For 7 point defects in crystals that contain selenium, the change in volume per atom, maximum atomic spin moment and distance to the site's neighbours given here were computed with PBE, using VASP 6.6.1.

| crystal | crystal structure | defect | change in volume (%) | max. spin moment of an atom (μB) | mean distance to neighbours (Å) |
|---|---|---|---|---|---|
| SnSe2O6 | Pa-3 | V-doped, cell of 36 atoms | -2.534 | 1.0 | 1.9403 |
| Cu2ZnSnSe4 | I-42m | V-doped, cell of 32 atoms | -2.097 | 1.2 | 2.4043 |
| ZnSe | wurtzite | 25% Fe, +2% biaxial strain in the (0001) plane | -0.343 | 3.4 | 2.4908 |
| Mg2SeS | P-4m2 | Sb-doped, cell of 32 atoms | 1.864 | 0.3 | 2.7717 |
| RbLuSe2 | R-3m | As-doped, cell of 28 atoms | 0.471 | 0.3 | 2.8472 |
| CrAgSe2 | R3m | Cl-doped, cell of 28 atoms | 1.262 | 3.1 | 2.9853 |
| Bi2SeO2 | I4/mmm | P-doped, cell of 25 atoms | -0.163 | 0.2 | 3.5677 |

The distance to the site's neighbours ranges from 1.9403 Å for V-doped SnSe2O6 to 3.5677 Å for P-doped Bi2SeO2. Crystals with a larger change in volume per atom tend to have a larger distance to the site's neighbours as well, though the trend is not strict. Among the crystals that break the pattern are Sb-doped Mg2SeS and P-doped Bi2SeO2, where a larger change in volume per atom for Sb-doped Mg2SeS (1.864 % against -0.163 %) goes with a smaller distance to the site's neighbours (2.7717 Å against 3.5677 Å).